Bulk modulus and maximum zone-centre phonon frequency without LO shift across crystals of space group P3m1 that contain nitrogen

Using SevenNet with SevenNet-0, we computed the bulk modulus and maximum zone-centre phonon frequency without LO shift of 14 crystals of space group P3m1 that contain nitrogen. The table summarizes the results.

| crystal | bulk modulus (GPa) | max. phonon at Γ, no LO shift (cm⁻¹) |
|---|---|---|
| In3TlN4 | 106.0 | 528.2 |
| ZnIn6SiN8 | 124.7 | 677.9 |
| ScGaN2 | 143.1 | 610.1 |
| TiNbCrN3 | 164.6 | 619.1 |
| ScAl2GaN4 | 177.0 | 780.7 |
| Al4GaInN6 | 184.7 | 776.5 |
| ScAl4GaN6 | 185.3 | 795.1 |
| ZrWN | 203.4 | 479.7 |
| TiNbMoN3 | 213.9 | 569.0 |
| B2PN | 237.1 | 947.6 |
| TaNbN | 256.9 | 466.4 |
| TiNbWN3 | 297.8 | 634.3 |
| HfTa2CN2 | 300.7 | 513.6 |
| TiVMoN3 | 348.8 | 585.9 |

The highest bulk modulus in the table belongs to TiVMoN3 (348.8 GPa), the lowest to In3TlN4 (106.0 GPa). In this table, maximum zone-centre phonon frequency without LO shift and bulk modulus show no clear relation. Averaged over the 3 entries that contain indium, the bulk modulus is 138.5 GPa. For the rest it is 229.9 GPa.